### Elastic constant C12, Debye temperature, density and Poisson's ratio of crystals of space group Fm-3m

This table gives 13 crystals of space group Fm-3m and their elastic constant C12, Debye temperature, density and Poisson's ratio. All values come from MACE-MPA-0 calculations run in MACE 0.3.16.

\begin{tabular}{lrrrr}
\hline
crystal & C12 (GPa) & elastic Debye temperature (K) & density (g/cm³) & Poisson's ratio \\
\hline
K2TaVO6 & 86.5 & 634.63 & 5.5 & 0.2394 \\
Mg7Mn & 37.6 & 359.60 & 2.2 & 0.3033 \\
Cs2HfCl6 & 4.3 & 104.72 & 3.5 & 0.2562 \\
KLaZr2O6 & 82.5 & 547.02 & 5.2 & 0.2798 \\
K2TaRuO6 & 87.7 & 538.10 & 6.0 & 0.2803 \\
TaCo6W & 172.5 & 464.16 & 12.5 & 0.2710 \\
Sr2FeBiO6 & 97.8 & 453.66 & 6.4 & 0.2956 \\
Ba2SnPbO6 & 67.6 & 398.97 & 7.5 & 0.2636 \\
BaCaTi2O6 & 114.2 & 662.72 & 4.9 & 0.2521 \\
Mg2Sc6O & 63.2 & 394.87 & 2.9 & 0.3072 \\
Sr2ZnTeO6 & 88.9 & 453.57 & 5.9 & 0.2827 \\
Nb6AlSnC2 & 129.1 & 369.57 & 7.7 & 0.3527 \\
BaNb2PbO6 & 113.2 & 383.71 & 7.3 & 0.3479 \\
\hline
\end{tabular}

- The density ranges from 2.2 g/cm³ for Mg7Mn to 12.5 g/cm³ for TaCo6W.
- Crystals with a higher elastic constant C12 mostly have a higher density as well.
- BaCaTi2O6 goes against this tendency when set beside Ba2SnPbO6. Its elastic constant C12 is higher (114.2 GPa against 67.6 GPa). Its density is lower (4.9 g/cm³ against 7.5 g/cm³).
- The mean density is 8.0 g/cm³ for the 3 crystals that contain tantalum. It is 5.4 g/cm³ for the rest.